Calculations with PET-OMat-S in UPET 0.3.1 supplied the bulk modulus, Debye temperature and maximum zone-centre phonon frequency without LO shift shown here for 9 crystals that contain nitrogen. These calculations leave open whether each crystal can be made. Some are known only on paper.

```
crystal	bulk modulus (GPa)	elastic Debye temperature (K)	max. phonon at Γ, no LO shift (cm⁻¹)
TlCo3N (Pm-3m)	181.2	381.75	495.73
TaNb5N6 (Amm2)	321.3	717.26	650.25
ScAl2GaN4 (Pm)	167.0	667.32	700.79
Ta2Nb3N5 (R-3m)	279.0	379.47	528.17
NbVCN (Pmm2)	306.3	787.86	623.74
ZrHfTi2N2 (Cmmm)	185.9	463.54	564.59
ZrHf3N2 (Amm2)	183.4	383.26	508.25
Ge5SnN8 (I-4)	163.8	541.90	807.87
V5MoN6 (P-6m2)	350.9	940.68	663.14
```

Ge5SnN8 has the highest maximum zone-centre phonon frequency without LO shift in the table, at 807.87 cm⁻¹, and TlCo3N the lowest, at 495.73 cm⁻¹. Sorting by Debye temperature shows a tendency: the higher the Debye temperature, the higher the maximum zone-centre phonon frequency without LO shift, with some departures. Consider NbVCN and Ge5SnN8. Although the Debye temperature of NbVCN is higher (787.86 K against 541.90 K), its maximum zone-centre phonon frequency without LO shift is lower: 623.74 cm⁻¹ against 807.87 cm⁻¹.